Scope: 6 crystals of two elements. Quantities: band gap and bulk modulus. Method: r2SCAN, run in the unnamed plane-wave code. No calculation is needed for the mean atomic mass, which follows from the formula.

```
crystal     structure  mean atomic mass (u)  band gap (eV)  bulk modulus (GPa)
BiTe             R-3m                   168           0.00                  45
HgO            P3_221                   108           1.74                  34
Rb2S     antifluorite                    68           2.36                  18
AlN             Fm-3m                    20           5.52                 276
MgO          P6_3/mmc                    20           4.09                 137
Be3N2             R3m                    11           3.42                 220
```

The extremes of band gap are 5.52 eV for AlN and 0.00 eV for BiTe. Crystals with a higher mean atomic mass mostly have a smaller band gap. AlN departs from the tendency relative to Be3N2: a higher mean atomic mass (20 u against 11 u) with a larger band gap (5.52 eV against 3.42 eV).